The table below gives distance to the site's neighbours and change in volume per atom for 21 silver-doped crystals, calculated with PET-OMat-S using UPET 0.3.1.

```
crystal     crystal structure                                                                 defect  mean distance to neighbours (Å)  change in volume (%)
MgCdTe2                 P-4m2                                             Ag-doped, cell of 32 atoms                             2.81                -0.169
Pd                        fcc                                             Ag-doped, cell of 27 atoms                             2.80                 0.562
ZnTe              zinc blende                                             Ag-doped, cell of 32 atoms                             2.77                 0.744
KLiSe                  P4/nmm                                             Ag-doped, cell of 48 atoms                             2.76                 0.605
Zn2HgTe2Se                 Cm  Ag-doped, +4.5% biaxial strain in the (10-10) plane, cell of 24 atoms                             2.71                -0.714
Ti3IrSi4                   Pm                                             Ag-doped, cell of 32 atoms                             2.67                 1.581
Al2CoNi               Heusler                                             Ag-doped, cell of 32 atoms                             2.61                 2.415
MgZn2Cd3S6               P3m1                                             Ag-doped, cell of 36 atoms                             2.52                -0.162
ZnGa2S4                 P-42m                                             Ag-doped, cell of 28 atoms                             2.50                 1.929
MgCu3Se2S2               P3m1                                             Ag-doped, cell of 32 atoms                             2.48                -0.161
MgZnO2                   C2/m                                             Ag-doped, cell of 36 atoms                             2.30                 1.875
CdO               zinc blende                                             Ag-doped, cell of 32 atoms                             2.27                 0.074
ZnBeO2                  I-42d                                             Ag-doped, cell of 40 atoms                             2.23                 1.456
Mg2ZnCd3O6                 Cm                                             Ag-doped, cell of 24 atoms                             2.22                -1.177
LiTi2O4                spinel                                             Ag-doped, cell of 28 atoms                             2.18                 3.769
ZnSiO3                    R-3                                             Ag-doped, cell of 40 atoms                             2.17                 2.428
TiO2                 I4_1/amd                                             Ag-doped, cell of 30 atoms                             2.08                 2.504
Si3N4                    P31c                                             Ag-doped, cell of 56 atoms                             2.07                 1.750
GeO2                 P4_2/mnm                                             Ag-doped, cell of 24 atoms                             2.04                 3.791
SiGe3O8                  Cmmm                                             Ag-doped, cell of 48 atoms                             2.04                 3.416
SiO2                 P4_2/mnm                                             Ag-doped, cell of 24 atoms                             2.00                 6.386
```

The distance to the site's neighbours and the change in volume per atom mostly move in opposite directions: a larger distance to the site's neighbours usually comes with a smaller change in volume per atom. Ag-doped ZnTe and Ag-doped Mg2ZnCd3O6 are an example where the tendency fails: the distance to the site's neighbours of Ag-doped ZnTe is larger (2.77 Å against 2.22 Å), and still its change in volume per atom, 0.744 %, is larger than the -1.177 % found for Ag-doped Mg2ZnCd3O6. If you separate the 4 crystals that contain cadmium from the others, their mean change in volume per atom is -0.359 %, against 2.020 % for the remainder.